**Volume per atom, band gap and density of crystals of space group P-43m**

The table below lists volume per atom, band gap and density for 18 crystals of space group P-43m. All values are calculated, using r2SCAN in the unnamed code.

| crystal | volume per atom (Å³) | band gap (eV) | density (g/cm³) |
|---|---|---|---|
| GeC7 | 7.14 | 2.64 | 4.6 |
| B4AsN3 | 7.73 | 1.04 | 4.3 |
| Be4Te3O | 17.72 | 0.19 | 5.1 |
| Zr4Ni3PdSn4 | 19.66 | 0.36 | 7.9 |
| TaCu3S4 | 20.72 | 2.09 | 5.0 |
| YSc3Pt4Bi4 | 23.36 | 0.00 | 10.9 |
| GaIn3As4 | 26.97 | 0.21 | 5.5 |
| Al4Sb3P | 26.97 | 1.21 | 3.9 |
| La4Pt4Bi3Sb | 27.54 | 0.00 | 10.5 |
| NaSrIn3P4 | 27.69 | 0.64 | 3.9 |
| Li3NbS4 | 27.88 | 3.12 | 1.8 |
| In4SbP3 | 27.94 | 0.34 | 5.0 |
| MgCd3Se4 | 28.18 | 1.57 | 5.0 |
| Ca4MgGe4Pb3 | 29.10 | 0.00 | 5.2 |
| Mg3BeTe4 | 30.75 | 2.94 | 4.0 |
| VAg3Te4 | 32.89 | 0.63 | 5.6 |
| Zn3PbTe4 | 33.04 | 0.21 | 5.7 |
| HgPb3S4 | 33.22 | 0.25 | 5.9 |

For density, YSc3Pt4Bi4 is at the top with 10.9 g/cm³. Li3NbS4 is at the bottom with 1.8 g/cm³. Crystals with a higher density mostly have a smaller band gap. It's a tendency, not a rule. It doesn't hold for every pair. Zr4Ni3PdSn4 has a density of 7.9 g/cm³ and Be4Te3O one of 5.1 g/cm³. Still, the band gap of Zr4Ni3PdSn4 (0.36 eV) is larger than that of Be4Te3O (0.19 eV). A similar density doesn't mean a similar band gap. Be4Te3O has 5.1 g/cm³ and TaCu3S4 has 5.0 g/cm³, yet their band gaps are 0.19 eV and 2.09 eV.